Below are the elastic constant C13 and transverse speed of sound of 8 crystals of space group I4mm. All values were calculated at the MACE-MPA-0+D3(BJ) level with MACE 0.3.16.

```
crystal	C13 (GPa)	transverse speed of sound (km/s)
Sc3AlGaN5	139.1	5.352
Y2Sc4InN7	99.1	5.034
BaLaGaO4	98.2	2.935
Sr3HfGeO7	83.8	3.632
Sr3HfSnO7	79.2	3.492
ScBiTeO2	57.6	2.198
Na2InAgO2	29.3	1.299
Ba2Ca2BiAsS	10.2	1.933
```

There is a general tendency for the transverse speed of sound to be higher in crystals whose elastic constant C13 is higher, with some departures. Compare BaLaGaO4 with Sr3HfGeO7. The elastic constant C13 is 98.2 GPa for BaLaGaO4 and 83.8 GPa for Sr3HfGeO7, so it is higher for BaLaGaO4, yet the transverse speed of sound of BaLaGaO4, 2.935 km/s, is lower than the 3.632 km/s of Sr3HfGeO7. At the upper end of the transverse speed of sound values is Sc3AlGaN5 with 5.352 km/s. At the lower end is Na2InAgO2 with 1.299 km/s. Whether each of these crystals can be synthesised is not something these calculations reveal, and some of them exist only on paper.